The formation energy and mean nearest-neighbour distance of crystals of space group P6_222

We calculated the formation energy and mean nearest-neighbour distance of 8 crystals of space group P6_222 using MACE-MPA-0 as implemented in MACE 0.3.16. The table below collects the values.

```
crystal,formation energy (eV/atom),mean nearest-neighbour distance (Å)
CO2,-0.717,1.4097
CaSeO4,-1.822,1.7985
CaTeO4,-1.829,1.9340
TaGe2,-0.232,2.6951
LaAl2P,-0.444,2.6178
CrSi2,-0.316,2.4453
Mg2Co,0.035,2.6397
CaSO4,-2.377,1.6453
```

The highest formation energy belonged to Mg2Co (0.035 eV/atom), the lowest to CaSO4 (-2.377 eV/atom). Crystals with a higher formation energy mostly had a larger mean nearest-neighbour distance as well. A counterexample came from CO2 and CaTeO4: with -0.717 eV/atom the formation energy of CO2 was higher than the -1.829 eV/atom of CaTeO4, but its mean nearest-neighbour distance of 1.4097 Å was smaller than 1.9340 Å. The series CaSO4 -2.377 eV/atom, CaSeO4 -1.822 eV/atom, CaTeO4 -1.829 eV/atom replaced one element by the next one down its group, but the formation energy did not change in one direction only.